### Data brief: formation energy, density and volume per atom of crystals that contain indium

The formation energy, density and volume per atom of 10 crystals that contain indium were computed at the PBE level with Quantum ESPRESSO. The table below gives the results.

| crystal | structure | formation energy (eV/atom) | density (g/cm³) | volume per atom (Å³) |
|---|---|---|---|---|
| GaIn3As2N2 | Pm | 0.089 | 6.07 | 20.250 |
| InBi | P4/nmm | −0.003 | 8.66 | 31.040 |
| In5SbP4 | Imm2 | −0.187 | 4.81 | 28.294 |
| In2AsP | I-42d | −0.240 | 4.98 | 27.944 |
| AlIn5As6 | Cm | −0.272 | 5.10 | 28.490 |
| ScIn3 | Cu3Au type | −0.305 | 6.93 | 23.330 |
| AlInAsP | Pmm2 | −0.378 | 4.14 | 24.854 |
| Y2Sc2InN5 | I4/mmm | −1.335 | 5.69 | 13.202 |
| LaIn3B4O12 | R32 | −2.297 | 5.02 | 11.886 |
| Sc2GaInO6 | R3 | −2.567 | 5.25 | 11.722 |

The volume per atom mostly rose with the formation energy across the table. GaIn3As2N2 (formation energy 0.089 eV/atom, volume per atom 20.250 Å³) and AlIn5As6 (formation energy −0.272 eV/atom, volume per atom 28.490 Å³) did not fit: the crystal with the higher formation energy had the smaller volume per atom. The 3 crystals that contain scandium had a mean formation energy of −1.402 eV/atom. The others had a mean of −0.470 eV/atom.